For 8 gallium-doped crystals that contain oxygen, the change in volume per atom and distance to the site's neighbours were calculated with PET-OMat-S using UPET. The results are collected in the following table.

```
crystal    crystal structure                      defect  change in volume (%)  mean distance to neighbours (Å)
ZnCdSnO4                Imma  Ga-doped, cell of 28 atoms                  −1.9                           2.0860
TiSnO4                 I-4m2  Ga-doped, cell of 30 atoms                  −1.4                           2.0895
MgZn2CdO4                 Pm  Ga-doped, cell of 32 atoms                   0.3                           1.8986
Cd2SiGeO6                 R3  Ga-doped, cell of 40 atoms                   1.6                           2.0140
HfSi2SnO8              I-4m2  Ga-doped, cell of 36 atoms                   2.0                           1.8244
SiO2                  P3_221  Ga-doped, cell of 27 atoms                   2.1                           1.8278
LuNbSi2O8              I-4m2  Ga-doped, cell of 36 atoms                   2.4                           1.8149
MgSiO3                   R-3  Ga-doped, cell of 40 atoms                   2.5                           1.9844
```

The distance to the site's neighbours ranges from 1.8149 Å for Ga-doped LuNbSi2O8 to 2.0895 Å for Ga-doped TiSnO4. On the whole, the change in volume per atom is smaller where the distance to the site's neighbours is larger, though the tendency is not strict. The tendency does not hold for Ga-doped MgSiO3 and Ga-doped HfSi2SnO8. Although the distance to the site's neighbours of Ga-doped MgSiO3 is larger (1.9844 Å, compared with 1.8244 Å), its change in volume per atom of 2.5 % is larger than the 2.0 % of Ga-doped HfSi2SnO8.